# Computed formation energy, maximum atomic spin moment and band gap on the k-point mesh for crystals of four elements

The following table gives formation energy, maximum atomic spin moment and band gap on the k-point mesh for 6 crystals of four elements. The values were obtained with PBE+U, as implemented in VASP. Gaps under 0.1 eV are given as zero.

| crystal | structure | formation energy (eV/atom) | max. spin moment of an atom (μB) | gap on the k-point mesh (eV) |
|---|---|---|---|---|
| RbHfCoF7 | Cmcm | -3.44 | 2.80 | 3.3 |
| BaSrNiF6 | Aea2 | -3.45 | 1.81 | 3.9 |
| Mn5Cu2Si4O14 | P-1 | -2.41 | 4.61 | 1.5 |
| EuHfSe2S | Pnma | -1.95 | 6.72 | 0.9 |
| RbTaMn3O9 | P-6c2 | -2.06 | 3.15 | 0.4 |
| Sr5V2BiO10 | Cm | -2.83 | 1.78 | 0.8 |

EuHfSe2S shows the highest formation energy in the table, -1.95 eV/atom, while BaSrNiF6 shows the lowest, -3.45 eV/atom. As a tendency, the formation energy is higher for the crystals with a larger maximum atomic spin moment. RbHfCoF7 does not follow this tendency: its maximum atomic spin moment is larger than that of Sr5V2BiO10 (2.80 μB compared with 1.78 μB), yet its formation energy is lower (-3.44 eV/atom compared with -2.83 eV/atom).